Data set of crystals with the spinel structure: lattice parameter a and longitudinal speed of sound

The table below gives lattice parameter a and longitudinal speed of sound for 15 crystals with the spinel structure, calculated with PET-OMat-S using UPET 0.3.1. Keep in mind that the mean atomic mass is fixed by the formula alone and is not a calculated result.

| crystal | a (Å) | mean atomic mass (u) | longitudinal speed of sound (km/s) |
|---|---|---|---|
| ZnCo2Te4 | 10.99 | 99.1 | 3.8 |
| Y2CdSe4 | 11.81 | 86.6 | 3.9 |
| ZnFe2Se4 | 10.24 | 70.4 | 4.1 |
| Cr2NiSe4 | 10.30 | 68.4 | 4.1 |
| In2CdS4 | 11.02 | 67.2 | 4.4 |
| In2NiS4 | 10.54 | 59.5 | 4.4 |
| Al2CdSe4 | 10.97 | 68.9 | 4.5 |
| AlCd2O4 | 8.97 | 45.1 | 5.4 |
| MnNi2O4 | 8.39 | 33.8 | 5.6 |
| Al2CdS4 | 10.37 | 42.1 | 5.8 |
| Mg2SnO4 | 8.67 | 33.0 | 7.3 |
| TiNi2O4 | 8.41 | 32.7 | 7.4 |
| Mn2SiO4 | 8.47 | 28.9 | 7.7 |
| ZnAl2O4 | 8.18 | 26.2 | 8.6 |
| MgAl2O4 | 8.17 | 20.3 | 9.6 |

Of the crystals listed, MgAl2O4 has the highest longitudinal speed of sound (9.6 km/s) and ZnCo2Te4 the lowest (3.8 km/s). As a rule, the mean atomic mass is lower where the longitudinal speed of sound is higher. This is a tendency, not a strict law. Compare Al2CdSe4 with In2CdS4. Although Al2CdSe4 has the higher longitudinal speed of sound (4.5 km/s, against 4.4 km/s), its mean atomic mass of 68.9 u is higher than the 67.2 u of In2CdS4. Of the crystals in the table, 7 contain oxygen. Their longitudinal speed of sound averages 7.4 km/s, while the other crystals average 4.4 km/s.